Crystals that contain scandium and their calculated maximum atomic spin moments

We calculated the maximum atomic spin moments of 8 crystals that contain scandium with WC, using GPAW, and the results are collected in the following table. The crystal structures had previously been relaxed with PBEsol. The mean atomic mass was obtained from the formula and not from the calculations. Whether each of these crystals can actually be prepared lies outside the scope of such calculations, and several of them are known only as hypothetical structures.

| crystal | mean atomic mass (u) | max. spin moment of an atom (μB) |
|---|---|---|
| ScHfFe4 (F-43m) | 74.5 | 1.7 |
| ScRuBi2O6 (R3) | 66.0 | 0.7 |
| ScFeBi2O6 (R3) | 61.5 | 3.9 |
| Sc2Fe17C3 (R-3m) | 48.9 | 2.3 |
| Sc2TiBiO6 (R3) | 44.3 | 0.2 |
| ScFeSb2O6 (R3m) | 44.0 | 3.9 |
| ScTi2FeO6 (R3) | 29.3 | 3.3 |
| ScTiO3 (R3c) | 28.2 | 0.5 |

Those 5 crystals that contain iron show a mean maximum atomic spin moment of 3.0 μB, whereas the others show 0.5 μB. A comparison of the maximum atomic spin moment with the mean atomic mass reveals no clear trend for the crystals listed.